**Crystals of two elements: mean nearest-neighbour distance and density**

We run PET-OMat-S calculations in UPET on 17 crystals of two elements and collect their mean nearest-neighbour distance and density in the table below. The formula alone fixes the mean atomic mass, so that column needs no calculation.

```
crystal,mean nearest-neighbour distance (Å),mean atomic mass (u),density (g/cm³)
Al2Si (P6_222),2.75,27.35,2.8
Si4Sn (R-3m),2.41,46.21,3.3
Si3Sn2 (R-3m),2.52,64.33,4.1
Si3Sn2 (Cm),2.50,64.33,4.1
SiSn (zinc blende),2.63,73.40,4.4
NiSi2 (I4/mmm),2.34,38.29,5.0
GeSn2 (I-4m2),2.74,103.35,5.3
Mn2P (P-62m),2.32,46.95,6.7
SmTe (rock salt),3.14,138.98,7.4
Mn3Fe4 (R-3m),2.43,55.46,8.2
Bi2O3 (Pn-3m),2.42,93.19,8.9
Cu3Mo2 (P4/nmm),2.58,76.51,9.5
PdSn (CsCl type),2.91,112.56,9.8
Zr2Ir (I4/mcm),2.82,124.89,10.1
Ru3Mo (Imm2),2.68,99.79,11.6
Cu3Pt (P-6m2),2.57,96.43,12.3
Pt5Mo (Cm),2.74,178.56,19.0
```

SmTe has the largest mean nearest-neighbour distance in the table, 3.14 Å, and Mn2P has the smallest, 2.32 Å. When the mean atomic mass goes up, the mean nearest-neighbour distance mostly goes up with it. Bi2O3 breaks this: its mean atomic mass is 93.19 u against 27.35 u for Al2Si, so it has the higher mean atomic mass, yet its mean nearest-neighbour distance of 2.42 Å is smaller than the 2.75 Å of Al2Si.